# The distance to the site's neighbours and change in volume per atom of point defects in crystals that contain tellurium

We collect here the distance to the site's neighbours and change in volume per atom of 11 point defects in crystals that contain tellurium. LDA calculations in CP2K provide every value.

| crystal | crystal structure | defect | mean distance to neighbours (Å) | change in volume (%) |
|---|---|---|---|---|
| Zn3HgTe4 | Amm2 | 6.25% Sb | 2.61 | -0.281 |
| Zr2Te3Se | P3m1 | 8.33% I, −0.5% biaxial strain in the (0001) plane | 2.97 | 0.568 |
| Pb4TeS3 | Amm2 | I-doped, cell of 32 atoms | 3.20 | 0.723 |
| HgTe | zinc blende | 12.5% As | 2.55 | -3.335 |
| GeSb2Te4 | R-3m | 25% I, +1.5% biaxial strain in the (0001) plane | 3.32 | 3.550 |
| GeTe | R3m | Br-doped, cell of 32 atoms | 3.03 | -0.716 |
| MoTeS | P6_3mc | 12.5% N | 1.99 | -1.200 |
| Sb4Te3Se3 | P-1 | P-doped, cell of 30 atoms | 2.88 | -1.892 |
| Cd2TeSe | R3m | Br-doped, cell of 28 atoms | 2.89 | 2.181 |
| HgZnTe2 | P3m1 | Cl-doped, cell of 36 atoms | 2.96 | 1.330 |
| BiTe | P-3m1 | Br-doped, cell of 36 atoms | 3.13 | 0.143 |

At the top of the range in change in volume per atom stands GeSb2Te4 with 25% I with 3.550 %. At the bottom stands HgTe with 12.5% As with -3.335 %. A larger change in volume per atom usually goes with a larger distance to the site's neighbours, although the trend is not strict. Compare Br-doped Cd2TeSe with Br-doped BiTe: the change in volume per atom of Br-doped Cd2TeSe, 2.181 %, exceeds that of Br-doped BiTe, 0.143 %, yet the distance to the site's neighbours of Br-doped Cd2TeSe, 2.89 Å, is smaller than the 3.13 Å of Br-doped BiTe.